Calculated formation energy and volume per atom for crystals that contain tin

The table lists formation energy and volume per atom for 16 crystals that contain tin. All values were calculated with r2SCAN+rVV10 in VASP. These results say nothing about whether each crystal can be made. Some of them exist only on paper.

```
crystal       structure  formation energy (eV/atom)  volume per atom (Å³)
MgCd2Sn3O6         P4mm                     −1.3667                  16.6
Ge2Sn3Pb3C4        P3m1                      0.9346                  21.4
Mo3SnSe8          P-6m2                     −0.5197                  21.9
ZrSnS4             P2/m                     −1.1559                  23.1
GeSnSe2          P2_1/c                     −0.3401                  25.5
Sn6S              P-31c                      0.0286                  25.5
Sn4Te2Se3S2O         Pm                     −0.4393                  25.5
Ge3Sn             P-6m2                      0.0537                  25.6
Ge3Sn              P3m1                      0.0691                  25.6
Ge11Sn5              Pm                      0.0809                  26.4
SnTeS             P-6m2                     −0.0642                  26.5
SnPbSe2            Amm2                     −0.5510                  27.5
In6Sn3Te11Se         Cm                     −0.3644                  31.1
SnPbTeSe             Pm                     −0.4512                  31.2
SnTe2            P6_3mc                     −0.1487                  31.9
GeSnPb2           P-4m2                      0.2354                  34.9
```

Is volume per atom related to formation energy in this table? Not in any clear way. The formation energy ranges from −1.3667 eV/atom for MgCd2Sn3O6 to 0.9346 eV/atom for Ge2Sn3Pb3C4. Group the crystals. 6 of them contain germanium, with a mean formation energy of 0.1723 eV/atom. The others give a mean of −0.5032 eV/atom.